This brief covers 13 crystals that contain sodium. The minimum optical phonon frequency and shear modulus in the table come from my PBEsol calculations in GPAW.

| crystal | structure | min. optical phonon at Γ (cm⁻¹) | shear modulus (GPa) |
|---|---|---|---|
| NaLiS2 | P6_3/mmc | −46.5 | 9.17 |
| Cs2NaI3 | P-3m1 | 34.1 | 4.88 |
| Cs2NaBr3 | P-3m1 | 38.7 | 5.94 |
| BaNaVF6 | P312 | 39.3 | 18.36 |
| Na3AsSe4 | I-43m | 54.7 | 7.55 |
| CsNaH2 | R-3m | 61.4 | 7.41 |
| KNaAl2Ge2 | P4mm | 63.8 | 9.61 |
| Na3Sb | Fm-3m | 85.1 | 11.67 |
| KNa2Sb | Heusler | 91.8 | 14.03 |
| NaSbO3 | P4/mbm | 98.6 | 103.73 |
| BaNa2S2 | P-3m1 | 104.3 | 21.46 |
| NaIrS2 | P-3m1 | 117.2 | 40.49 |
| NaTiAs | P4/nmm | 126.0 | 19.63 |

As a rule, the shear modulus is higher where the minimum optical phonon frequency is higher, with some exceptions. I note an exception in KNaAl2Ge2 and BaNaVF6. The minimum optical phonon frequency is 63.8 cm⁻¹ for KNaAl2Ge2 and 39.3 cm⁻¹ for BaNaVF6, and the shear modulus is 9.61 GPa and 18.36 GPa, so the shear modulus of KNaAl2Ge2 is lower. For the 3 entries that contain antimony, the mean shear modulus comes to 43.14 GPa. For the others it is 14.45 GPa. Negative entries in this table are imaginary frequencies. They show that the structure is not stable in this form.